Below are 11 point defects in crystals that contain tantalum with their change in volume per atom and distance to the site's neighbours, each calculated in VASP 6.6.1 using rev-vdW-DF2.

\begin{tabular}{lrrrr}
\hline
crystal & crystal structure & defect & change in volume (\%) & mean distance to neighbours (Å) \\
\hline
TaMo3S8 & P-6m2 & 12.5\% N & -4.3 & 2.043 \\
TaWSe2S2 & P3m1 & 25\% P & -3.0 & 2.315 \\
TaPtSe4 & P-3m1 & P-doped, cell of 24 atoms & -2.4 & 2.372 \\
TaMoTe3S & P3m1 & 16.7\% Bi & -0.4 & 2.963 \\
TaW3Se8 & P-6m2 & Mo-doped, cell of 36 atoms & 0.0 & 2.552 \\
TaMoTeSe3 & P3m1 & 8.33\% Sb & 0.2 & 2.840 \\
TaMoSe4 & P-3m1 & 4.17\% Bi & 0.6 & 3.039 \\
TiTaTe4 & P-3m1 & Hf-doped, cell of 24 atoms & 1.6 & 2.835 \\
Ta2Se & P4/nmm & 6.25\% Sb & 2.2 & 3.057 \\
HfTaTe4 & P2/m & 12.5\% I & 2.2 & 2.965 \\
TaMoTe4 & P-6m2 & Sb-doped, cell of 24 atoms & 3.1 & 2.963 \\
\hline
\end{tabular}

The largest distance to the site's neighbours belongs to Ta2Se with 6.25% Sb (3.057 Å), the smallest to TaMo3S8 with 12.5% N (2.043 Å). As a rule, where the change in volume per atom is larger, the distance to the site's neighbours is larger too. Exceptions exist, among them Hf-doped TiTaTe4 and TaMoTe3S with 16.7% Bi. The change in volume per atom of Hf-doped TiTaTe4 is larger (1.6 % versus −0.4 %), while its distance to the site's neighbours is smaller (2.835 Å versus 2.963 Å). Sb-doped TaMoTe4 and TaMoSe4 with 4.17% Bi likewise go against the tendency. The change in volume per atom of Sb-doped TaMoTe4 is larger (3.1 % against 0.6 %), while its distance to the site's neighbours is smaller (2.963 Å against 3.039 Å for TaMoSe4 with 4.17% Bi).